### Computed change in volume per atom and density of states near the Fermi level: point defects in crystals that contain vanadium

In the table, 12 point defects in crystals that contain vanadium are given with their change in volume per atom and density of states near the Fermi level, which were obtained from r2SCAN calculations in the unnamed code.

| crystal | crystal structure | defect | change in volume (%) | DOS within 0.4 eV of the Fermi level (states/eV per atom) |
|---|---|---|---|---|
| TaV2 | cubic Laves | Ti-doped, cell of 24 atoms | 0.88 | 1.4 |
| V3Pd | Pm-3n | Ag-doped, cell of 32 atoms | 0.47 | 1.3 |
| V3Sn | Pm-3n | Mo-doped, cell of 32 atoms | 0.40 | 1.2 |
| V7Co | Im-3m | Mo-doped, cell of 32 atoms | 0.59 | 1.2 |
| V3Pt | Pm-3n | Fe-doped, cell of 32 atoms | −1.23 | 1.1 |
| VIr | P4/mmm | Ru-doped, cell of 32 atoms | −0.04 | 1.0 |
| V3Co | Pm-3n | Pt-doped, cell of 32 atoms | 1.50 | 1.0 |
| Nb4V2C3 | C2/m | 12.5% W | 0.37 | 0.5 |
| VO2 | Pnma | 25% Ru | 2.54 | 0.4 |
| Ta3Nb2VC3 | P3m1 | Sc-doped, cell of 36 atoms | 0.48 | 0.4 |
| TiVMo2N4 | P-3m1 | 6.25% O | 0.37 | 0.4 |
| Ti2Ta2VC5 | R-3m | 25% Pb | 5.70 | 0.3 |

Of all crystals in the table, Ti2Ta2VC5 with 25% Pb has the lowest density of states near the Fermi level (0.3 states/eV per atom) and Ti-doped TaV2 the highest (1.4 states/eV per atom). The density of states near the Fermi level cannot be told from the change in volume per atom here, since no clear relation between the two is found. The 3 crystals that contain carbon have a mean density of states near the Fermi level of 0.4 states/eV per atom, the others one of 1.0 states/eV per atom.